The following table gives calculated values for the volume per atom and minimum direct gap of 9 crystals of space group I4/mmm. The calculations were carried out in Quantum ESPRESSO with PBEsol.

| crystal | volume per atom (Å³) | minimum direct gap (eV) |
|---|---|---|
| Ti3Bi4O12 | 12.4 | 2.4 |
| K2CdCl2F2 | 25.5 | 4.4 |
| Ca2SnO4 | 13.7 | 3.4 |
| Ba3Sn2O7 | 15.4 | 2.3 |
| Sr4Sb2O | 29.6 | 1.0 |
| BaSe2 | 31.9 | 1.0 |
| CaZn2O3 | 11.1 | 1.9 |
| K2CdH4 | 15.9 | 2.7 |
| Mg3Cd2O5 | 11.1 | 2.1 |

For the crystals listed, minimum direct gap and volume per atom appear to be unrelated. If we separate the 3 crystals that contain cadmium from the rest, we find an average minimum direct gap of 3.1 eV for this group and 2.0 eV for the remaining crystals.